Maximum atomic spin moment and maximum gap near the Fermi level of point defects in crystals that contain germanium from calculation

This table gives the maximum atomic spin moment and maximum gap near the Fermi level of 10 point defects in crystals that contain germanium. Every value was computed with mBJ using VASP 6.6.1. Geometries come from an earlier relaxation with PBE.

| crystal | crystal structure | defect | max. spin moment of an atom (μB) | max. gap near the Fermi level (eV) |
|---|---|---|---|---|
| Al4GeO8 | C2/m | 25% Zn | 0.73 | 3.4 |
| In2Ge2O7 | C2/m | 14.3% N | 0.61 | 3.4 |
| LiGeBO4 | I-4 | B vacancy, cell of 34 atoms | 0.66 | 2.8 |
| MgGeO3 | C2/c | 25% Li | 0.48 | 2.6 |
| Si2GeN4 | Pm | Sb-doped, cell of 28 atoms | 0.21 | 2.5 |
| Hf2SiGeO8 | I-4 | Nb-doped, cell of 24 atoms | 0.86 | 2.4 |
| Si3Ge3N8 | P-6 | 16.7% Sb | 0.20 | 2.2 |
| GeSnSe4 | I-4 | In-doped, +1.5% biaxial strain in the (001) plane, cell of 30 atoms | 0.12 | 2.0 |
| GeSn3O8 | Immm | Ga-doped, cell of 24 atoms | 0.18 | 2.0 |
| Mg2SiGeN4 | Pc | N vacancy (site 4 of 4), cell of 31 atoms | 0.18 | 1.8 |

Among all entries, Nb-doped Hf2SiGeO8 shows the largest maximum atomic spin moment (0.86 μB) and In-doped GeSnSe4 the smallest (0.12 μB). Across the table, maximum gap near the Fermi level mostly increases along with maximum atomic spin moment, so a larger maximum atomic spin moment tends to mean a larger maximum gap near the Fermi level. Nb-doped Hf2SiGeO8 and In2Ge2O7 with 14.3% N run against this tendency: Nb-doped Hf2SiGeO8 has the larger maximum atomic spin moment of the two (0.86 μB against 0.61 μB), yet its maximum gap near the Fermi level is smaller (2.4 eV against 3.4 eV). Of the entries, 6 contain oxygen. Their mean maximum atomic spin moment is 0.59 μB, against 0.18 μB for the remainder.